Films with (100) faces that contain oxygen compared by minimum direct gap, ionisation energy and electron affinity

We calculate the minimum direct gap, ionisation energy and electron affinity of 11 films with (100) faces that contain oxygen. We use PBE and run the calculations in GPAW. The table below shows the results.

```
crystal        crystal structure                    film  minimum direct gap (eV)  ionisation energy (eV)  electron affinity (eV)
NbVO5(100)                Pmn2_1                   9.3 Å                     1.76                    6.75                   5.083
MgSiO3(100)                 C2/m                  15.6 Å                     3.21                    6.56                   3.371
SnSiO4(100)              P-42_1m                   4.5 Å                     2.54                    7.91                   5.369
Si3SO5(100)                    –  13 Å, S at the surface                     1.31                    4.14                   3.394
HfO2(100)                      –  10 Å, O at the surface                     4.25                    7.70                   3.482
Mg2Zn3O5(100)               C2/m                   6.8 Å                     1.95                    5.20                   3.876
CaZrO3(100)                 Pnma                  11.6 Å                     3.98                    6.12                   2.184
SnO2(100)                    I-4                  10.0 Å                     1.85                    7.93                   6.078
Mg2ZnO3(100)                C2/m                  12.8 Å                     2.54                    5.17                   2.721
NbCuO3(100)                 C2/m                   5.1 Å                     1.88                    6.04                   4.165
HfTiO4(100)                 Pmma                   7.8 Å                     2.81                    6.77                   4.368
```

The electron affinity of SnO2(100) is 6.078 eV. This is the largest value here. The smallest value belongs to CaZrO3(100), at 2.184 eV. Crystals with a larger electron affinity mostly have a higher ionisation energy as well. CaZrO3(100) has an electron affinity of 2.184 eV and an ionisation energy of 6.12 eV. Si3SO5(100) has a larger electron affinity, 3.394 eV. Its ionisation energy, 4.14 eV, is nonetheless lower. This pair goes against the trend. Another exception comes from Mg2Zn3O5(100) and MgSiO3(100). The electron affinity of Mg2Zn3O5(100) is 3.876 eV, and that of MgSiO3(100) is 3.371 eV. So Mg2Zn3O5(100) has the larger electron affinity. Still, its ionisation energy of 5.20 eV is lower than the 6.56 eV of MgSiO3(100). The electron affinity of MgSiO3(100) is 3.371 eV. The electron affinity of Si3SO5(100) is 3.394 eV, nearly the same. Yet the ionisation energy is 6.56 eV for MgSiO3(100) and 4.14 eV for Si3SO5(100).